Computed maximum shift of a host atom and gap between filled and empty levels for a set of point defects in crystals that contain sulfur

Listed below are 9 point defects in crystals that contain sulfur with their maximum shift of a host atom and gap between filled and empty levels, as obtained from PBE+D3(BJ) calculations in GPAW.

| crystal | crystal structure | defect | max. shift of a host atom (Å) | gap between filled and empty levels (eV) |
|---|---|---|---|---|
| Ga4SeS3 | Imm2 | S-on-Se antisite, cell of 32 atoms | 0.032 | 1.36 |
| W3MoSe2S6 | P3m1 | Mo-on-W antisite (site 1 of 3), cell of 36 atoms | 0.006 | 0.70 |
| W3MoSe6S2 | P3m1 | Mo-on-W antisite (site 3 of 3), cell of 36 atoms | 0.005 | 0.59 |
| ZrHfS4 | P-3m1 | Zr vacancy, cell of 35 atoms | 1.034 | 0.58 |
| WMoTeS3 | P3m1 | Te-on-S antisite (site 1 of 3), cell of 24 atoms | 0.073 | 0.43 |
| Ga3InSe3S | P3m1 | S-on-In antisite, cell of 32 atoms | 0.754 | 0.00 |
| ZnPS3 | C2/m | P interstitial, cell of 31 atoms | 1.608 | 0.00 |
| Ga4Se3S | P3m1 | H interstitial, +2% biaxial strain in the (0001) plane, cell of 33 atoms | 0.530 | 0.00 |
| ZrSn2Se2S4 | P3m1 | Sn interstitial, cell of 37 atoms | 0.342 | 0.00 |

At the upper end of the range of maximum shift of a host atom lies the P interstitial in ZnPS3 with 1.608 Å. At the lower end lies the Mo-on-W antisite in W3MoSe6S2 with 0.005 Å. In general, a larger maximum shift of a host atom goes with a smaller gap between filled and empty levels in this table, although the relation does not hold for every pair. One deviation is found for the Zr vacancy in ZrHfS4 and the Sn interstitial in ZrSn2Se2S4. The maximum shift of a host atom is 1.034 Å for the Zr vacancy in ZrHfS4 and 0.342 Å for the Sn interstitial in ZrSn2Se2S4, while the gap between filled and empty levels is 0.58 eV and 0.00 eV, so the gap between filled and empty levels of the Zr vacancy in ZrHfS4 is larger despite its larger maximum shift of a host atom. When the table is divided into the 3 crystals that contain molybdenum and the rest, mean values of the maximum shift of a host atom of 0.028 Å and 0.717 Å are found.